Calculated volume per atom, density and formation energy for crystals of two elements

This brief covers 9 crystals of two elements. Their volume per atom, density and formation energy were calculated with optB86b-vdW, run in VASP 6.6.1. The mean atomic mass is not a calculated result but follows from the formula.

```
crystal  structure  volume per atom (Å³)  mean atomic mass (u)  density (g/cm³)  formation energy (eV/atom)
NbTe4       P4/mcc                  29.3                 120.7            6.836                     -0.3180
SnSe          Pnma                  27.0                  98.8            6.085                     -0.4893
NiSn     NiAs type                  17.2                  88.7            8.583                     -0.2857
CdS       wurtzite                  25.4                  72.2            4.714                     -0.7015
V5Mo3       P4/mmm                  13.9                  67.8            8.078                     -0.1023
SnO         Pmn2_1                  18.6                  67.4            6.000                     -1.3855
Al5Ag         C2/m                  16.6                  40.5            4.046                      0.0036
Al2Co       P4/mmm                  14.8                  37.6            4.236                     -0.4338
SiC      NiAs type                   8.5                  20.0            3.932                      0.4987
```

On the whole, the volume per atom rises with the mean atomic mass. V5Mo3 and Al5Ag run against this: V5Mo3 has the higher mean atomic mass (67.8 u against 40.5 u), yet its volume per atom is smaller, 13.9 Å³ against 16.6 Å³. Values of volume per atom range from 8.5 Å³ for SiC to 29.3 Å³ for NbTe4.